The table below covers 7 films that contain germanium and gives the electron affinity and ionisation energy of each. r2SCAN+rVV10 calculations in the unnamed code supply every value.

| crystal | crystal structure | film | electron affinity (eV) | ionisation energy (eV) |
|---|---|---|---|---|
| ZrGe2O6(10-10) | P-31m | 12.7 Å | 4.09 | 7.47 |
| Si5Ge(11-20) | P3m1 | 7.8 Å, H-capped | 3.42 | 4.82 |
| HfGeO4(101) | I4_1/a | 8.8 Å | 2.48 | 6.46 |
| K2Ge2Pb2O7(10-10) | P-3 | 10.0 Å | 2.23 | 5.05 |
| TiGeO4(100) | Cmmm | 9.6 Å | 6.27 | 7.81 |
| Si3Ge(11-20) | R3m | 3.9 Å, H-capped | 2.80 | 5.18 |
| SiGeN2O(010) | Cm | 6.0 Å | 4.45 | 6.88 |

The electron affinity ranges from 2.23 eV for K2Ge2Pb2O7(10-10) to 6.27 eV for TiGeO4(100). As a rule, though not without exceptions, the electron affinity is larger where the ionisation energy is higher. HfGeO4(101) breaks the pattern relative to Si5Ge(11-20). Its ionisation energy is higher (6.46 eV against 4.82 eV), while its electron affinity is smaller (2.48 eV against 3.42 eV).